The following 13 point defects in crystals that contain antimony were calculated with PET-MAD-S 1.6+D3(BJ) in UPET 0.3.1. The table gives their outward shift of the neighbours, maximum shift of a host atom and defect formation energy.

| crystal | crystal structure | defect | mean outward shift of neighbours (Å) | max. shift of a host atom (Å) | defect formation energy (eV) |
|---|---|---|---|---|---|
| BiSb | R3m | Sb-on-Bi antisite, cell of 32 atoms | -0.045 | 0.075 | 0.10 |
| BiSbTe3 | Cm | Bi-on-Sb antisite (site 3 of 3), cell of 30 atoms | 0.047 | 0.084 | -0.33 |
| Ga7Sb4As3 | Cm | As-on-Ga antisite (site 1 of 7), cell of 28 atoms | 0.086 | 0.102 | 1.77 |
| Sb2TeSe2 | R-3m | Sb-on-Se antisite, cell of 35 atoms | -0.064 | 0.114 | 0.65 |
| Bi3SbTe5Se | Cm | Se-on-Te antisite (site 2 of 5), cell of 30 atoms | -0.081 | 0.123 | -0.26 |
| Al4SbAs2P | P-42m | As-on-Sb antisite, cell of 64 atoms | -0.130 | 0.130 | -1.03 |
| BiSb3Te5Se | R3m | Sb-on-Te antisite (site 3 of 5), cell of 30 atoms | -0.101 | 0.138 | 0.79 |
| Bi2Sb2Te3Se3 | – | Se vacancy (site 2 of 3), sheet, cell of 19 atoms | -0.064 | 0.199 | 1.61 |
| GaB2Sb2As | Imm2 | B-on-Ga antisite, cell of 30 atoms | -0.227 | 0.239 | 1.18 |
| Bi3SbTe6 | R3m | Bi vacancy (site 1 of 3), cell of 29 atoms | -0.045 | 0.292 | 2.35 |
| InSb3Se6 | R3m | Se vacancy (site 5 of 6), cell of 29 atoms | -0.188 | 0.297 | 1.82 |
| GaAlSb2 | Pm | Ga vacancy (site 2 of 3), cell of 23 atoms | -0.250 | 0.341 | 2.63 |
| Sb2Se3 | Pnma | Se vacancy (3-fold site), cell of 39 atoms | -0.237 | 0.597 | 1.95 |

The maximum shift of a host atom mostly decreases as the outward shift of the neighbours increases, with some exceptions. One exception is the Bi vacancy in Bi3SbTe6 compared with the As-on-Sb antisite in Al4SbAs2P. Its outward shift of the neighbours of -0.045 Å exceeds the -0.130 Å of the As-on-Sb antisite in Al4SbAs2P, while its maximum shift of a host atom of 0.292 Å is larger than the 0.130 Å of the As-on-Sb antisite in Al4SbAs2P.

The defects are neutral, and their energies are for atoms exchanged with the pure elements.